Computed maximum zone-centre phonon frequency without LO shift and lattice parameter a of crystals with the hcp structure

The data cover 12 crystals with the hcp structure. Their maximum zone-centre phonon frequency without LO shift and lattice parameter a were computed in the unnamed code at the r2SCAN level.

| crystal | max. phonon at Γ, no LO shift (cm⁻¹) | a (Å) |
|---|---|---|
| Cu | 259 | 2.5305 |
| Ni | 290 | 2.4421 |
| Ge | 101 | 3.0007 |
| Y | 159 | 3.6858 |
| Al | 327 | 2.8081 |
| Pd | 214 | 2.7357 |
| Hf | 94 | 3.1989 |
| Rh | 244 | 2.7041 |
| Mg | 265 | 3.1937 |
| Ir | 199 | 2.7303 |
| Fe | 339 | 2.4339 |
| Au | 139 | 2.9068 |

A higher maximum zone-centre phonon frequency without LO shift tends to go with a smaller lattice parameter a. The rule does not hold for every pair. Against the trend, the lattice parameter a of Mg is larger than that of Ir, at 3.1937 Å against 2.7303 Å. This holds although the maximum zone-centre phonon frequency without LO shift of Mg is higher, at 265 cm⁻¹ against 199 cm⁻¹. Among these crystals, the lattice parameter a is largest for Y (3.6858 Å). It is smallest for Fe (2.4339 Å).